Comparing density and mean nearest-neighbour distance among crystals of space group Pnnm

Here we look at 16 crystals of space group Pnnm. Their density and mean nearest-neighbour distance, as listed below, are results of calculations with PET-OMAD-S, performed in UPET. We should point out that the mean atomic mass is simply obtained from the formula and was not calculated.

```
crystal	density (g/cm³)	mean nearest-neighbour distance (Å)	mean atomic mass (u)
FeS2	5.1	2.1926	40.0
CdCl2	4.2	2.5937	61.1
RuB4	5.9	1.7986	28.9
W2C	17.1	2.1019	126.6
RuSe2	8.0	2.4370	86.3
P2TeO8	3.7	1.5887	28.9
RuS2	6.1	2.2623	55.1
AlH3	1.3	1.7147	7.5
CoAs2	7.7	2.3259	69.6
ZnCl2	3.7	2.3866	45.4
FeAs2	7.7	2.3325	68.6
RuTe2	8.7	2.6202	118.8
In4Se3	6.1	2.7206	99.5
CaI2	4.1	3.0854	98.0
InS	5.3	2.5210	73.4
CuPtSn2	10.7	2.6323	124.0
```

- There is a general tendency for the mean atomic mass to be higher where the mean nearest-neighbour distance is larger.
- The tendency does not hold for every pair. Compare CdCl2 and W2C: CdCl2 has the larger mean nearest-neighbour distance (2.5937 Å against 2.1019 Å), while its mean atomic mass is lower (61.1 u against 126.6 u).
- In the series RuS2 2.2623 Å, RuSe2 2.4370 Å, RuTe2 2.6202 Å, a single element is replaced by the next one down its group, and each replacement raises the mean nearest-neighbour distance.
- The crystals CdCl2 and CuPtSn2 agree closely in mean nearest-neighbour distance (2.5937 Å against 2.6323 Å) but differ markedly in mean atomic mass (61.1 u against 124.0 u).
- The mean nearest-neighbour distance ranges from 1.5887 Å for P2TeO8 to 3.0854 Å for CaI2.